## Calculated volume per atom, elastic constant C44 and longitudinal speed of sound for crystals of space group R-3m

The table lists volume per atom, elastic constant C44 and longitudinal speed of sound for 10 crystals of space group R-3m, calculated with PET-MAD-S 1.6+D3(BJ) in UPET 0.3.1.

| crystal | volume per atom (Å³) | C44 (GPa) | longitudinal speed of sound (km/s) |
|---|---|---|---|
| Si3Ge3N8 | 8.9 | 188 | 10.1 |
| Sc2Al2GaN5 | 9.5 | 157 | 9.7 |
| Sc2Al2InN5 | 10.2 | 150 | 9.0 |
| MgGeN2 | 9.2 | 149 | 8.8 |
| Zr3Si3N8 | 10.8 | 71 | 8.2 |
| RbYF4 | 16.7 | 29 | 4.8 |
| Li5Br2Cl3 | 17.7 | 22 | 4.8 |
| ScInS2 | 22.4 | 24 | 4.7 |
| KSbS2 | 25.8 | 30 | 4.6 |
| CaPbF4 | 15.3 | 34 | 4.5 |

As a rule, though not without exceptions, a crystal with a higher elastic constant C44 has a smaller volume per atom. The comparison between KSbS2 and Li5Br2Cl3 breaks the pattern. The elastic constant C44 is 30 GPa for KSbS2 and 22 GPa for Li5Br2Cl3, but the volume per atom of KSbS2, 25.8 Å³, is larger than the 17.7 Å³ found for Li5Br2Cl3. The elastic constant C44 is highest for Si3Ge3N8 and lowest for Li5Br2Cl3, at 188 GPa and 22 GPa.